Using revPBE in FLEUR, we obtained the densities of states near the Fermi level of 6 crystals that contain gallium. The table shows them. The crystal structures were relaxed with PBEsol beforehand. Unlike the other columns, the mean atomic mass needs no calculation. The formula gives it.

| crystal | DOS within 0.2 eV of the Fermi level (states/eV per atom) | mean atomic mass (u) |
|---|---|---|
| GaInBiP (Pmm2) | 0.096 | 106.1 |
| GaAu3 (Cu3Au type) | 0.363 | 165.2 |
| Ga2Ag (I4/mmm) | 0.398 | 82.4 |
| Ga2SbP (P4/mmm) | 0.530 | 73.0 |
| Mn3Ga (I4/mmm) | 0.802 | 58.6 |
| GaNi3 (Cu3Au type) | 0.950 | 61.5 |

Crystals with a higher density of states near the Fermi level tend to have a lower mean atomic mass. Compare GaAu3 with GaInBiP. The density of states near the Fermi level of GaAu3 is higher, at 0.363 states/eV per atom against 0.096 states/eV per atom. But its mean atomic mass is higher, at 165.2 u against 106.1 u. The density of states near the Fermi level is highest for GaNi3, at 0.950 states/eV per atom, and lowest for GaInBiP, at 0.096 states/eV per atom.